Below are calculated values of product of resistivity and mean free path and density for 11 crystals of space group Cmmm. The calculations used PBEsol in the unnamed plane-wave code.

```
crystal    resistivity × mean free path (×10⁻¹⁶ Ω m²)  density (g/cm³)
In3Ni2Ag                                        11.63             8.58
V5Ir                                             8.52             9.52
WMoSi2Ge2                                       46.89             9.45
NbRu                                             6.39            10.42
In3Ni2Cu                                        11.71             8.49
Nb3Ag                                            9.50             9.31
CuPt3                                            5.90            18.93
TiTa3                                            5.36            14.11
NiCu3                                            7.93             9.40
VW                                               5.92            13.59
In3Ni2Au                                        12.13             9.91
```

Where the product of resistivity and mean free path is larger, the density is mostly lower. Compare WMoSi2Ge2 with In3Ni2Ag. The product of resistivity and mean free path of WMoSi2Ge2 is larger, at 46.89 ×10⁻¹⁶ Ω m² versus 11.63 ×10⁻¹⁶ Ω m². Its density, at 9.45 g/cm³ versus 8.58 g/cm³, is higher all the same. One more exception comes from In3Ni2Au and Nb3Ag. Although the product of resistivity and mean free path of In3Ni2Au is larger at 12.13 ×10⁻¹⁶ Ω m², compared with 9.50 ×10⁻¹⁶ Ω m² for Nb3Ag, the density of In3Ni2Au is higher at 9.91 g/cm³, compared with 9.31 g/cm³ for Nb3Ag. In the series In3Ni2Cu 11.71 ×10⁻¹⁶ Ω m², In3Ni2Ag 11.63 ×10⁻¹⁶ Ω m², In3Ni2Au 12.13 ×10⁻¹⁶ Ω m², one element moves down its group of the periodic table. The product of resistivity and mean free path does not change in one direction throughout.